Here I have collected mean nearest-neighbour distance and density of states near the Fermi level for 7 sheets that contain nitrogen. All values were calculated with LDA, using SIESTA 5.4.2.

```
crystal                     form  mean nearest-neighbour distance (Å)  DOS within 0.2 eV of the Fermi level (states/eV per atom)
NbWI2N2                 2 layers                               2.2961                                                       0.42
WIN                 single layer                               2.3009                                                       0.57
Bi3N4     turned 180°, N over Bi                               2.3385                                                       0.52
WBrN                single layer                               2.2233                                                       0.49
WNCl                single layer                               2.1692                                                       0.45
MoBiN3              single layer                               1.9621                                                       0.09
NbWN2Cl2            single layer                               2.1623                                                       0.29
```

WIN has the highest density of states near the Fermi level here, at 0.57 states/eV per atom, and MoBiN3 the lowest, at 0.09 states/eV per atom. There is a tendency for density of states near the Fermi level and mean nearest-neighbour distance to go up together, with some exceptions. For WIN and Bi3N4 the order is different: WIN has the higher density of states near the Fermi level (0.57 states/eV per atom versus 0.52 states/eV per atom), while its mean nearest-neighbour distance (2.3009 Å) is smaller than that of Bi3N4 (2.3385 Å).